Crystals that contain magnesium: formation energy, band gap and mean nearest-neighbour distance

The table below holds 11 crystals that contain magnesium. Its columns give the formation energy, band gap and mean nearest-neighbour distance. The values come from calculations with MS0 in VASP. The mean atomic mass follows from the formula, not from the calculations.

| crystal | structure | mean atomic mass (u) | formation energy (eV/atom) | band gap (eV) | mean nearest-neighbour distance (Å) |
|---|---|---|---|---|---|
| Mg2HfTiO6 | R3 | 37.1 | -3.30 | 4.35 | 1.972 |
| MgHfO3 | R-3 | 50.2 | -3.38 | 5.60 | 2.022 |
| Mg3Zn2O5 | R-3m | 28.4 | -2.30 | 3.40 | 2.106 |
| Mg3Cd2O5 | R-3m | 37.8 | -2.12 | 2.18 | 2.172 |
| MgZn2S3 | R3m | 41.9 | -1.08 | 3.02 | 2.360 |
| MgSc3O | Pm-3m | 35.0 | -1.28 | 0.00 | 2.436 |
| Na2MgSnSe3S | Cm | 57.2 | -0.99 | 1.60 | 2.553 |
| Ca3MgO | Pm-3m | 32.1 | -1.19 | 0.00 | 2.702 |
| MgCdGe | half-Heusler | 69.8 | -0.10 | 0.00 | 2.776 |
| Sr3MgO | Pm-3m | 60.6 | -1.10 | 0.00 | 2.888 |
| Ba3MgO | Pm-3m | 90.5 | -1.09 | 0.00 | 3.030 |

The formation energy is highest for MgCdGe (-0.10 eV/atom). It is lowest for MgHfO3 (-3.38 eV/atom). A larger mean nearest-neighbour distance usually means a higher formation energy in this table. The link is a tendency, not an exact one. One exception is Ca3MgO against MgZn2S3. Ca3MgO has the larger mean nearest-neighbour distance (2.702 Å against 2.360 Å). Yet its formation energy is lower: -1.19 eV/atom against -1.08 eV/atom.